The table lists the ionisation energy and electron affinity of 10 films that contain silicon, calculated with revPBE in SIESTA. Structural relaxation preceded these calculations and used PBEsol.

```
crystal,crystal structure,film,ionisation energy (eV),electron affinity (eV)
MoSi3C4(11-20),P3m1,4.6 Å,4.884,4.71
SiO2(10-10),–,"7 Å, O at the surface",7.283,5.25
MgSiO3(001),C2/m,22.1 Å,5.775,2.88
Si5Sn(11-20),P3m1,"6.0 Å, H-capped",4.764,3.22
CoIrSi2(100),P2_1,4.6 Å,4.639,4.50
ZrHf2TiSi4(100),–,"7 Å, Zr at the surface",3.090,3.07
Si3Ge(010),Cc,"10.0 Å, H-capped",4.072,3.84
Lu2Si2O7(110),C2/m,15.8 Å,6.344,1.93
HfSiO4(100),P4/nbm,7.5 Å,7.292,3.21
SiGeO4(001),P-42_1m,16.7 Å,6.080,5.18
```

At 5.25 eV, the electron affinity of SiO2(10-10) is the largest in the table. That of Lu2Si2O7(110), at 1.93 eV, is the smallest. The electron affinity does not follow the ionisation energy in any clear way here. For SiO2(10-10) and HfSiO4(100), the ionisation energy is close, at 7.283 eV and 7.292 eV. The electron affinity, at 5.25 eV and 3.21 eV, is not.